Ran 10 crystals with the Heusler structure in VASP 6.6.1 with r2SCAN. The table lists the resulting lattice parameter a, maximum atomic spin moment and degree of spin polarisation near the Fermi level.

<table>
<tr><th>crystal</th><th>a (Å)</th><th>max. spin moment of an atom (μB)</th><th>degree of spin polarisation (%)</th></tr>
<tr><td>CdCo2Ge</td><td>5.98</td><td>0.96</td><td>32.7</td></tr>
<tr><td>AlCo2Ru</td><td>5.82</td><td>1.70</td><td>23.2</td></tr>
<tr><td>NbCo2Ir</td><td>6.02</td><td>1.93</td><td>15.2</td></tr>
<tr><td>MnAlFe2</td><td>5.83</td><td>2.74</td><td>49.0</td></tr>
<tr><td>FeRu2Si</td><td>5.88</td><td>3.19</td><td>74.3</td></tr>
<tr><td>MnCo2Ge</td><td>5.69</td><td>3.25</td><td>78.0</td></tr>
<tr><td>FeRu2Sn</td><td>6.19</td><td>3.31</td><td>14.1</td></tr>
<tr><td>MnCo2Pb</td><td>6.08</td><td>3.59</td><td>26.0</td></tr>
<tr><td>Dy2NiIr</td><td>6.76</td><td>4.77</td><td>86.5</td></tr>
<tr><td>LiSmHg2</td><td>7.29</td><td>5.40</td><td>63.1</td></tr>
</table>

- For lattice parameter a, LiSmHg2 is at the top with 7.29 Å and MnCo2Ge at the bottom with 5.69 Å.
- Crystals with a larger maximum atomic spin moment mostly have a larger lattice parameter a too. Not without exceptions.
- Compare MnCo2Ge and CdCo2Ge. MnCo2Ge has the larger maximum atomic spin moment, 3.25 μB against 0.96 μB. But its lattice parameter a is smaller, 5.69 Å against 5.98 Å.
- FeRu2Si and NbCo2Ir are another exception. FeRu2Si has the larger maximum atomic spin moment (3.19 μB against 1.93 μB), but its lattice parameter a is smaller (5.88 Å against 6.02 Å).
- Average lattice parameter a: 5.92 Å over the 5 crystals that contain cobalt, 6.39 Å over all others.